Calculated maximum atomic spin moment and volume per atom of crystals that contain lanthanum

What follows is a table of maximum atomic spin moment and volume per atom for 17 crystals that contain lanthanum, computed with VASP at the PBE level. The mean atomic mass is included for reference and comes from the formula, not from the calculations.

```
crystal              mean atomic mass (u)  max. spin moment of an atom (μB)  volume per atom (Å³)
La2YCr2Pb7 (Cmmm)                  160.09                               3.4                 28.79
La11In9Fe4 (Cmmm)                  116.03                               1.9                 27.54
La2CoPtSi2 (Pmmn)                   98.00                               0.0                 20.73
LaRu3Sn2 (P6/mmm)                  113.26                               0.3                 20.42
La3Ga4Co4 (Immm)                    84.67                               1.1                 19.24
LaMnAl4 (Pmma)                      50.30                               1.7                 18.87
LaFe4Sn2 (P4_2/mnm)                 85.67                               2.3                 18.66
Ba2LaIrO6 (Fm-3m)                   70.18                               1.2                 16.20
LaFe3B (Imma)                       63.45                               2.0                 15.11
La4Ni3B6 (R-3m)                     61.28                               0.0                 14.97
LaNiBC (P4_1)                       55.11                               0.0                 14.47
LaCoNi2B (Imma)                     65.21                               0.0                 14.37
LaMnC2 (P4_1)                       54.47                               2.4                 14.31
La3Co8Si4B2 (Fmmm)                  60.13                               0.0                 14.12
LaIn2Ni9 (P4/mbm)                   74.73                               0.2                 14.01
LaTiAl2O6 (P4/mmm)                  33.67                               1.0                 10.31
LaGdH6 (R-3m)                       37.78                               6.7                  9.90
```

In this table, the volume per atom and the maximum atomic spin moment show no clear relation to each other. Averaged over the 4 crystals that contain nickel, the maximum atomic spin moment is 0.1 μB. For the remaining crystals the mean is 1.8 μB.

It should be kept in mind that calculations like these cannot tell whether all of the crystals can be made, and some of them have so far existed only on paper.